# Crystals of space group P4/mmm: formation energy, volume per atom, maximum zone-centre phonon frequency without LO shift and density

Computed with SevenNet-0 (SevenNet): formation energy, volume per atom, maximum zone-centre phonon frequency without LO shift and density for 9 crystals of space group P4/mmm.

| crystal | formation energy (eV/atom) | volume per atom (Å³) | max. phonon at Γ, no LO shift (cm⁻¹) | density (g/cm³) |
|---|---|---|---|---|
| Ca2MgPN | -0.944 | 18.915 | 449.9 | 2.6 |
| Ca2MgSbN | -0.941 | 20.991 | 389.1 | 3.8 |
| Y2ScClO4 | -3.157 | 16.159 | 575.3 | 4.1 |
| RbNaMgF4 | -2.873 | 17.595 | 486.2 | 2.8 |
| VRuSi4 | -0.315 | 14.835 | 369.5 | 4.9 |
| CaNb2PbO6 | -2.344 | 13.496 | 674.7 | 6.5 |
| CrNi2Mo | -0.048 | 12.263 | 287.8 | 9.0 |
| Ca2MgAsN | -1.007 | 19.561 | 442.4 | 3.3 |
| La2AlBiO6 | -2.388 | 14.399 | 728.5 | 7.0 |

Where the maximum zone-centre phonon frequency without LO shift is higher, the formation energy is mostly lower. CaNb2PbO6 and RbNaMgF4 go against this: CaNb2PbO6 has the higher maximum zone-centre phonon frequency without LO shift (674.7 cm⁻¹ vs 486.2 cm⁻¹), yet its formation energy is higher (-2.344 eV/atom vs -2.873 eV/atom).